## Computed mean nearest-neighbour distance, elastic constant C33 and bulk modulus in crystals that contain selenium

This table holds the mean nearest-neighbour distance, elastic constant C33 and bulk modulus of 9 crystals that contain selenium. All values were computed in MACE at the MACE-MPA-0+D3(BJ) level. Some of these crystals exist only on paper. Calculations like these do not show which of them can be made.

```
crystal         structure  mean nearest-neighbour distance (Å)  C33 (GPa)  bulk modulus (GPa)
Zn2Be3Cd2Se7          R3m                               2.3320        135               64.59
SnSe2           CdI2 type                               2.7223         24               27.19
HfSe2           CdI2 type                               2.6673         38               30.78
Li4Ga3InSe8           R3m                               2.4089         67               37.28
Al6In2Te2Se3S3       P3m1                               2.5166         41               28.54
GeSn2Se6            P-31m                               2.6263         18               26.32
SeI2               rutile                               2.8197         44               12.66
GaIn3Se2S2           P3m1                               2.5594         45               31.18
MgCdSeS               R3m                               2.4995         81               52.13
```

Of the crystals in the table, Zn2Be3Cd2Se7 has the highest elastic constant C33, 135 GPa, and GeSn2Se6 the lowest, 18 GPa. On the whole, the elastic constant C33 rises with the bulk modulus: where the bulk modulus is higher, the elastic constant C33 tends to be higher too. SnSe2 and SeI2 go the other way. Although the bulk modulus of SnSe2 is higher (27.19 GPa versus 12.66 GPa), its elastic constant C33 of 24 GPa is lower than the 44 GPa found for SeI2.